### Density, volume per atom and formation energy in crystals of space group R-3m

Values of density, volume per atom and formation energy are given for 14 crystals of space group R-3m. All were obtained from PBE calculations performed with SIESTA.

```
crystal,density (g/cm³),volume per atom (Å³),formation energy (eV/atom)
Rb3Au3Sb2,6.62,34.206,-0.4677
NaBiTe2,5.97,33.867,-0.5665
Rb2Sn2O3,4.36,24.843,-1.4334
GaCd6Bi,8.07,24.510,0.0828
RbKSn2O3,4.07,23.924,-1.4275
AgAu,14.04,18.023,-0.0257
Ba3Nb2O8,5.16,17.972,-3.0130
Au4Pt,18.74,17.416,0.0095
HfNiSi4,6.14,15.742,-0.3343
NaCu3O2,4.53,14.996,-0.5980
SrMgF4,3.79,13.739,-3.6984
GaBiN2,9.29,13.700,0.3777
CoNi3Si8,4.79,13.293,-0.3885
TiSiN2,4.93,8.751,-1.1264
```

Where the formation energy is higher, the density is mostly higher too. Contrary to this tendency, the density of NaCu3O2 (4.53 g/cm³) is lower than that of Ba3Nb2O8 (5.16 g/cm³), even though the formation energy of NaCu3O2 (−0.5980 eV/atom) is higher than that of Ba3Nb2O8 (−3.0130 eV/atom). The mean formation energy is −0.0353 eV/atom for the 3 crystals that contain bismuth and −1.1367 eV/atom for the rest. As a rule, PBE slightly overestimates volumes and therefore slightly underestimates densities.